### The band gaps of crystals that contain oxygen

The table lists the band gaps of 8 crystals that contain oxygen, calculated with r2SCAN in the unnamed code. The geometry of each crystal was taken from a previous relaxation with r2SCAN+rVV10. Note on the mass column: these values follow from the formulas and are not calculated results.

| crystal | structure | band gap (eV) | mean atomic mass (u) |
|---|---|---|---|
| ZnSn3O4 | Amm2 | 1.0 | 60.7 |
| Mg3Sn5O8 | P4mm | 1.3 | 49.7 |
| MgSn3O4 | Amm2 | 1.2 | 55.6 |
| CuSn3O4 | Amm2 | 0.0 | 60.5 |
| Zn3Sn5O8 | P4mm | 1.3 | 57.4 |
| Mg2ZnSn5O8 | Pmm2 | 1.3 | 52.2 |
| MgZn2Sn5O8 | Pmm2 | 1.4 | 54.8 |
| CdSn3O4 | Amm2 | 0.0 | 66.6 |

- Among the crystals, 4 contain magnesium. Their mean band gap is 1.3 eV, while the other crystals have a mean of 0.6 eV.
- Crystals with a larger band gap tend to have a lower mean atomic mass, though not without exception.
- An exception can be seen in MgZn2Sn5O8 and Mg3Sn5O8. With a band gap of 1.4 eV against 1.3 eV, MgZn2Sn5O8 has the larger band gap, and still its mean atomic mass is higher: 54.8 u against 49.7 u for Mg3Sn5O8.